Band gap, maximum atomic spin moment and effective electron mass of crystals that contain oxygen

We calculated the band gap, maximum atomic spin moment and effective electron mass of 8 crystals that contain oxygen with PBE+U, using VASP 6.6.1, and collected the results in the table. The structures themselves were relaxed with PBEsol, not with the method used for the values. Mean atomic masses were taken from the formulas, not from the calculations.

```
crystal             mean atomic mass (u)  band gap (eV)  max. spin moment of an atom (μB)  electron mass (mₑ)
Ti2MnPbO6 (P4/mmm)                  45.4           2.28                              4.68                 0.4
KEuHfNbO6 (F-43m)                   55.8           1.01                              6.73                 0.4
NiSiBi2O6 (R3)                      60.1           2.82                              1.78                 0.6
CrBiO3 (R32)                        61.8           1.23                              2.95                 1.3
La2TiBiO6 (R3)                      63.1           0.62                              0.45                 4.7
NiSnBi2O6 (R3)                      69.1           2.57                              1.77                 0.8
HfNiBi2O6 (R3)                      75.1           2.80                              1.78                 0.7
NiPbBi2O6 (R3)                      78.0           1.61                              1.75                 1.5
```

In most cases a crystal with a larger maximum atomic spin moment than another has a smaller effective electron mass. One pair that goes against it is CrBiO3 (maximum atomic spin moment 2.95 μB, effective electron mass 1.3 mₑ) and NiSiBi2O6 (maximum atomic spin moment 1.78 μB, effective electron mass 0.6 mₑ). CrBiO3 has the larger maximum atomic spin moment, yet its effective electron mass is larger.